## Computed distance to the site's neighbours and change in volume per atom of point defects in crystals that contain silicon

Calculations with PBEsol in GPAW supplied the distance to the site's neighbours and change in volume per atom shown for the 14 point defects in crystals that contain silicon in this table.

```
crystal,crystal structure,defect,mean distance to neighbours (Å),change in volume (%)
NiPt3Si4,Pm,25% Sb,2.75,8.805
SiGe2Sn,P-4m2,12.5% Sb,2.72,3.680
Ta2Si,I4/mcm,25% Hf,3.04,3.167
Si3Ge4Sn,P-43m,"Sb-doped, cell of 32 atoms",2.66,2.210
Si2Sn,P3m1,12.5% Al,2.62,1.201
SiGe2Pb,P-4m2,25% Ga,2.47,0.898
Si2GeSn,Pmm2,"Al-doped, cell of 24 atoms",2.61,0.683
Si7Ge5,Cm,7.14% Ga,2.43,0.554
Si3Ge,P3m1,2.78% Ga,2.40,0.360
SiGe,Cc,5.56% P,2.40,-0.090
SiO2,I4_1/amd,"B-doped, cell of 30 atoms",1.81,-0.818
BaPtSi3,I4mm,"Ca-doped, cell of 25 atoms",3.30,-1.853
Si5Ge6Sn,P3m1,"C-doped, cell of 48 atoms",2.04,-2.584
Si4GeSn2C5,Cm,25% B,1.77,-6.619
```

At 8.805 %, the change in volume per atom of NiPt3Si4 with 25% Sb is the largest listed, whereas that of Si4GeSn2C5 with 25% B, at -6.619 %, is the smallest. There is a broad tendency for the distance to the site's neighbours to follow the change in volume per atom, so that a larger change in volume per atom mostly comes with a larger distance to the site's neighbours. Among the crystals that break the pattern are SiGe2Pb with 25% Ga and Ca-doped BaPtSi3, where a larger change in volume per atom for SiGe2Pb with 25% Ga (0.898 % against -1.853 %) goes with a smaller distance to the site's neighbours (2.47 Å against 3.30 Å).